Computed Debye temperature and longitudinal speed of sound of crystals that contain cadmium

Here we have 8 crystals that contain cadmium. Their Debye temperature and longitudinal speed of sound were computed with PET-OMat-S, using UPET 0.3.1.

| crystal | elastic Debye temperature (K) | longitudinal speed of sound (km/s) |
|---|---|---|
| Be3Cd3TeS5 (P3m1) | 248.22 | 4.37 |
| Cd3CoSe3S (Amm2) | 204.64 | 3.70 |
| K4CdAs2 (R-3m) | 163.64 | 3.06 |
| Cd4HgTe5 (Imm2) | 148.95 | 2.95 |
| CdCu3O4 (Pm-3m) | 277.67 | 5.16 |
| LiCdAgSiSe4 (I-4) | 212.55 | 3.62 |
| Zn2Cd2SeS3 (Fmm2) | 261.69 | 4.38 |
| Mg2ZnCd2Ni (F222) | 236.98 | 3.87 |

As a rule, crystals with a higher Debye temperature here also have a higher longitudinal speed of sound, though not every pair follows it. The tendency does not hold for LiCdAgSiSe4 and Cd3CoSe3S. The Debye temperature is 212.55 K for LiCdAgSiSe4 and 204.64 K for Cd3CoSe3S, while the longitudinal speed of sound is 3.62 km/s and 3.70 km/s respectively, so the longitudinal speed of sound of LiCdAgSiSe4 is lower.